Crystals that contain manganese, calculated maximum atomic spin moment and band gap

14 crystals that contain manganese. Columns: maximum atomic spin moment and band gap. Values calculated with HSE06, run in VASP. Before the runs, all structures had been relaxed with PBE. The mean atomic mass needs no calculation and is given from the formula.

```
crystal	mean atomic mass (u)	max. spin moment of an atom (μB)	band gap (eV)
LiMnPO4 (Pnma)	22	4.61	4.8
ZrMnO3 (R3c)	39	4.53	4.6
LiMnF3 (R-3c)	24	4.65	4.5
KMnI3 (P6_3/mmc)	95	4.51	3.7
Mn2SeS (C222)	55	4.40	3.0
MnSe (NiAs type)	67	4.40	1.9
CaMn2Sb2 (P-3m1)	79	4.35	0.9
Mn2BiCl (P-6m2)	89	4.38	0.2
LiScMn2O4 (Pmmm)	28	3.43	0.0
LiMn2Se4 (spinel)	62	4.00	0.0
MnSnSe3 (R3)	82	4.39	0.0
Mn2TeO (P-6m2)	63	4.33	0.0
MnCdTe2 (P-3m1)	106	4.49	0.0
MnWO4 (Cmmm)	50	4.27	0.0
```

Crystals with a larger band gap mostly have a larger maximum atomic spin moment as well. Counterexample: band gap of CaMn2Sb2 is larger than that of MnCdTe2 (0.9 eV, 0.0 eV), yet the maximum atomic spin moment of CaMn2Sb2 is smaller (4.35 μB, 4.49 μB).